The data set covers 14 crystals of the Cu3Au type. For each of them it gives the lattice parameter a and density, calculated with LDA using VASP.

```
crystal	a (Å)	density (g/cm³)
RhIr3	3.80	20.49
Pt3Tc	3.87	19.55
HfRu3	3.87	13.75
PtMo3	3.91	13.46
V3Pt	3.76	10.91
Cu3Sb	3.80	9.42
MnNi3	3.45	9.32
In3Sb	4.64	7.75
GaSb3	4.62	7.34
Ti3Cd	4.05	6.42
CaZn3	4.17	5.41
TiAl3	3.91	3.57
ScAl3	4.03	3.19
Ca3Be	4.82	1.92
```

Of all entries, Ca3Be has the largest lattice parameter a (4.82 Å) and MnNi3 the smallest (3.45 Å). As a tendency, lattice parameter a drops as density grows. Entries with a higher density generally show a smaller lattice parameter a. One exception is Pt3Tc: its density is higher than that of MnNi3 (19.55 g/cm³ against 9.32 g/cm³), yet its lattice parameter a is larger, at 3.87 Å against 3.45 Å. A mean lattice parameter a of 4.35 Å is found for the 3 crystals that contain antimony, and one of 3.97 Å for all others.

Usually, LDA places volumes a little below measured values, and densities a little above.